Crystals that contain zinc: calculated minimum optical phonon frequency and mean nearest-neighbour distance

The table below collects the minimum optical phonon frequency and mean nearest-neighbour distance of 11 crystals that contain zinc, all of which were calculated at the SevenNet-l3i5+D3(BJ) level with SevenNet 0.13.0.

```
crystal      structure  min. optical phonon at Γ (cm⁻¹)  mean nearest-neighbour distance (Å)
ZnAg2SnS4        I-42m                             45.0                                 2.40
Zn7HgSe2S6          Cm                             25.3                                 2.36
Zn2SiSnO6           R3                            110.2                                 1.88
Zn2AlIn3O8        R-3m                             71.4                                 2.02
NaTa3Zn2O10     P4/mmm                           -125.1                                 2.05
ZnS             P6_3mc                             40.2                                 2.33
ZnSnO2          P2_1/m                             59.8                                 2.10
ZnCdTeSe          Pmm2                             39.5                                 2.57
Zn3CdO4           Amm2                             57.2                                 2.01
MgZnSi2O6       Pmc2_1                            138.4                                 1.84
MgZnCdO3        P2_1/m                             94.0                                 2.14
```

The mean nearest-neighbour distance spans the range from 1.84 Å for MgZnSi2O6 to 2.57 Å for ZnCdTeSe. The data suggest that the mean nearest-neighbour distance is generally smaller in crystals whose minimum optical phonon frequency is higher. A counterexample is provided by ZnAg2SnS4, whose minimum optical phonon frequency is higher than that of NaTa3Zn2O10 (45.0 cm⁻¹ against -125.1 cm⁻¹) while its mean nearest-neighbour distance is larger (2.40 Å against 2.05 Å). It is worth keeping in mind when reading the phonon table that a negative frequency represents an imaginary one, and that such a mode means the structure cannot be stable in this arrangement.